# Results for zirconium-doped crystals: distance to the site's neighbours and change in volume per atom

For 8 zirconium-doped crystals, the distance to the site's neighbours and change in volume per atom were computed with SevenNet using SevenNet-l3i5+D3(BJ). The values are collected in the table below.

| crystal | crystal structure | defect | mean distance to neighbours (Å) | change in volume (%) |
|---|---|---|---|---|
| YScN2 | C2/m | Zr-doped, cell of 32 atoms | 2.285 | −1.133 |
| TaAs | I4_1md | Zr-doped, cell of 36 atoms | 2.655 | 0.575 |
| Li2TaNbO6 | R3 | Zr-doped, cell of 40 atoms | 2.102 | 1.308 |
| Mg3Nb6O11 | P-3m1 | Zr-doped, cell of 40 atoms | 2.147 | 0.668 |
| SnS2 | R-3m | Zr-doped, cell of 36 atoms | 2.574 | −0.578 |
| YScAlN3 | Cm | Zr-doped, cell of 24 atoms | 2.263 | 1.201 |
| Y3Sc4N7 | C2/m | Zr-doped, cell of 42 atoms | 2.282 | 0.382 |
| K2TaNbO6 | P4/mmm | Zr-doped, cell of 40 atoms | 2.098 | 1.893 |

A larger change in volume per atom generally goes along with a smaller distance to the site's neighbours in this table. A comparison of Zr-doped TaAs with Zr-doped YScN2 runs the other way. With 0.575 % against −1.133 %, the change in volume per atom of Zr-doped TaAs is larger, while its distance to the site's neighbours, 2.655 Å against 2.285 Å, is larger. Taken together, the 3 crystals that contain niobium reach a mean distance to the site's neighbours of 2.116 Å. For the remaining crystals the mean is 2.412 Å.